**Work function and density of states near the Fermi level for a set of films that contain titanium**

The following table gives calculated values of work function and density of states near the Fermi level for 20 films that contain titanium. All values were obtained with HSE06 in the unnamed plane-wave code. The structures used here are those obtained from a previous relaxation with r2SCAN.

| crystal | crystal structure | film | work function (eV) | DOS within 0.2 eV of the Fermi level (states/eV per atom) |
|---|---|---|---|---|
| Ti4Al3(0001) | P6_3/m | 4.5 Å | 4.3 | 0.88 |
| Zr3Ti3SiGe2(10-10) | P-62m | 6.1 Å | 3.5 | 0.85 |
| Ti3Sn(10-10) | P6_3/mmc | 15.2 Å | 4.4 | 0.80 |
| Ti6NO2(11-20) | P-31m | 7.7 Å | 3.6 | 0.64 |
| Ti5Ru4W(110) | P4/mmm | 8.6 Å | 4.7 | 0.60 |
| Ti4Al5Ag(110) | P4/mmm | 8.0 Å | 4.2 | 0.59 |
| TiAlCu2(110) | Heusler | 6.3 Å | 4.6 | 0.57 |
| Ti2MoGe2(100) | P4/mbm | 13.2 Å | 4.4 | 0.54 |
| Ti5AlSb2(101) | I4/mcm | 11.5 Å | 3.8 | 0.53 |
| TiAl5Ru6(010) | Cmmm | 12.7 Å | 4.7 | 0.51 |
| Ti2GaC(11-20) | P6_3/mmc | 4.6 Å | 3.6 | 0.44 |
| Ti3In3Ir2(10-10) | P-62m | 12.6 Å | 4.2 | 0.40 |
| Ti3Al2Mo(10-10) | P-3m1 | 15.4 Å | 4.0 | 0.38 |
| TiV2C2(11-20) | R-3m | 10.3 Å | 3.3 | 0.34 |
| TiSe(11-20) | NiAs type | 5.0 Å | 3.8 | 0.33 |
| TiAu4(101) | I4/m | 16.9 Å | 5.0 | 0.32 |
| LaTiO3(100) | Pnma | 5.6 Å | 2.7 | 0.29 |
| HfTi4N4(001) | I4/m | 6.3 Å | 2.5 | 0.25 |
| TiRu2Si(110) | Heusler | 18.9 Å | 4.3 | 0.16 |
| TiB2(10-11) | P6/mmm | 8.1 Å | 4.6 | 0.14 |

At the extremes of the table are TiAu4(101), whose work function of 5.0 eV is the largest work function listed, and HfTi4N4(001), whose work function of 2.5 eV is the smallest work function. Comparing the work function with the density of states near the Fermi level across the table reveals no consistent pattern.